For 7 crystals of two elements we computed the band gaps at the LDA level in ABINIT 10.8.3. The results are given in the following table. The crystal structures used here had been relaxed beforehand with r2SCAN. The mean atomic mass column is derived from the formula alone and is not part of the computed results.

```
crystal            band gap (eV)  mean atomic mass (u)
Al2O3 (Cmcm)                4.68                 20.39
SiC (wurtzite)              2.17                 20.05
GeC (zinc blende)           1.61                 42.32
CuI (wurtzite)              1.00                 95.22
K3Sb (Fm-3m)                0.60                 59.76
AlMo (Cmmm)                 0.00                 61.47
AuSn (NiAs type)            0.00                157.84
```

As a rule of thumb for this table, the larger the band gap, the lower the mean atomic mass, although the trend is not strict. One exception is Al2O3 compared with SiC: Al2O3 has the larger band gap of the two (4.68 eV against 2.17 eV), yet its mean atomic mass is higher (20.39 u against 20.05 u). LDA typically underestimates band gaps relative to measured values.